### Crystals that contain sulfur: calculated band gaps

Listed here are 13 crystals that contain sulfur together with their band gaps, as calculated in GPAW 26.7.0 at the PBE level. The crystal structures were relaxed beforehand with r2SCAN. No calculation is needed for the mean atomic mass, which is determined by the formula.

| crystal | band gap (eV) | mean atomic mass (u) |
|---|---|---|
| Hg4Se3S (P-43m) | 0.0 | 134 |
| MoSnS4 (Cmmm) | 0.0 | 57 |
| In2TeS2 (I4/mmm) | 0.0 | 84 |
| Ge2SnS3 (P4/mmm) | 0.0 | 60 |
| PdS (P4_2/mmc) | 0.0 | 69 |
| Ge2TeS (R-3m) | 0.2 | 76 |
| CrCuS2 (R3m) | 0.4 | 45 |
| BaCu2S2 (I4/mmm) | 0.4 | 66 |
| Pb6TeSe3S2 (P2) | 0.5 | 139 |
| Zn6Te5S (C2) | 1.2 | 89 |
| Mg2ZnCdS4 (C2/m) | 1.3 | 44 |
| Cs3CuS (P6_3/mmc) | 1.7 | 99 |
| AlAgS2 (I-42d) | 2.0 | 50 |

The mean atomic mass shows no obvious dependence on the band gap across the table.